We consider 10 films that contain tungsten. Their surface energy and mean nearest-neighbour distance, given in the table, are results of PET-OMat-S calculations carried out in UPET 0.3.1.

```
crystal       crystal structure    film  surface energy (J/m²)  mean nearest-neighbour distance (Å)
Ti3WCN(010)                Imm2   4.3 Å                  1.806                                2.035
VW2Si6(010)                Immm  11.7 Å                  2.252                                2.543
W3Mo(010)                  Cmmm   4.5 Å                  2.933                                2.593
WP(001)                    Pnma  12.5 Å                  2.003                                2.454
IrW(001)                   Pmma   4.8 Å                  2.385                                2.670
TiWCN(11-20)               P3m1   4.4 Å                  2.924                                2.035
Ta2W(100)                  Fmmm   9.7 Å                  2.976                                2.677
AlWMo(100)                 I4mm   6.5 Å                  2.727                                2.560
WMoC2(10-10)              P-3m1   7.6 Å                  2.220                                2.134
TaW(100)                   Cmmm   8.0 Å                  3.276                                2.702
```

In most cases, the crystals whose mean nearest-neighbour distance is larger are also those whose surface energy is higher. One exception is VW2Si6(010). Its mean nearest-neighbour distance of 2.543 Å exceeds the 2.035 Å of TiWCN(11-20), while its surface energy, at 2.252 J/m², is lower than that of TiWCN(11-20), at 2.924 J/m². With mean nearest-neighbour distances of 2.670 Å and 2.677 Å, IrW(001) and Ta2W(100) are almost alike in this respect, yet the surface energy is 2.385 J/m² for the one and 2.976 J/m² for the other.